Calculated defect formation energy and maximum gap near the Fermi level for point defects in crystals that contain tin

For each of 9 point defects in crystals that contain tin, the table gives the defect formation energy and maximum gap near the Fermi level as calculated with PBEsol in GPAW 26.7.0.

| crystal | crystal structure | defect | defect formation energy (eV) | max. gap near the Fermi level (eV) |
|---|---|---|---|---|
| SnSeS | – | Se-on-S antisite (site 2 of 3), sheet, cell of 27 atoms | 0.15 | 0.845 |
| Si5GeSn2 | P-42m | Sn-on-Ge antisite, cell of 32 atoms | 0.16 | 0.313 |
| Si2GeSn3N8 | Pm | N vacancy (site 8 of 8), cell of 27 atoms | 0.99 | 0.680 |
| PtSnS4 | Imma | S-on-Pt antisite, cell of 24 atoms | 2.53 | 0.691 |
| RbKSn2O3 | R-3m | Rb vacancy, +1% biaxial strain in the (0001) plane, cell of 27 atoms | 2.60 | 1.220 |
| HfSn3O8 | C2/m | O vacancy (site 3 of 3), cell of 35 atoms | 4.27 | 1.695 |
| HfSnO4 | Cmmm | O vacancy (next to 2 Hf and 1 Sn), −0.75% biaxial strain in the (001) plane, cell of 23 atoms | 4.83 | 2.181 |
| SnO2 | P4_2/mnm | O interstitial, cell of 25 atoms | 4.88 | 0.980 |
| HfSi2SnO8 | I-4m2 | O vacancy (3-fold site), cell of 35 atoms | 5.17 | 1.963 |

The O vacancy in HfSi2SnO8 has the highest defect formation energy (5.17 eV), while the Se-on-S antisite in SnSeS has the lowest defect formation energy (0.15 eV). On the whole, the maximum gap near the Fermi level rises with the defect formation energy. The N vacancy in Si2GeSn3N8 and the Se-on-S antisite in SnSeS run against this: the N vacancy in Si2GeSn3N8 has the higher defect formation energy (0.99 eV against 0.15 eV), yet its maximum gap near the Fermi level is smaller, 0.680 eV against 0.845 eV.

Only neutral defects are considered, with atoms exchanged with the pure elements.